### Crystals of space group R3c: mean nearest-neighbour distance, formation energy and band gap

This data set holds 6 crystals of space group R3c with their mean nearest-neighbour distance, formation energy and band gap, all calculated with PBE using the unnamed plane-wave code.

```
crystal  mean nearest-neighbour distance (Å)  formation energy (eV/atom)  band gap (eV)
NaNbO3                                2.0019                      -2.507          2.883
GaBiO3                                2.0255                      -1.461          2.927
NaNbS3                                2.4008                      -0.911          0.921
NaNbSe3                               2.5301                      -0.730          0.658
GaInSe3                               2.5759                      -0.420          0.000
GaInTe3                               2.8008                      -0.162          0.000
```

Along NaNbO3 2.883 eV, NaNbS3 0.921 eV, NaNbSe3 0.658 eV, one element moved down its group while the others stayed the same, and each step lowered the band gap. A larger band gap tended to go with a smaller mean nearest-neighbour distance in this table. GaBiO3 and NaNbO3 did not fit this. The band gap of GaBiO3 was larger (2.927 eV against 2.883 eV), but its mean nearest-neighbour distance, 2.0255 Å, was larger than the 2.0019 Å of NaNbO3.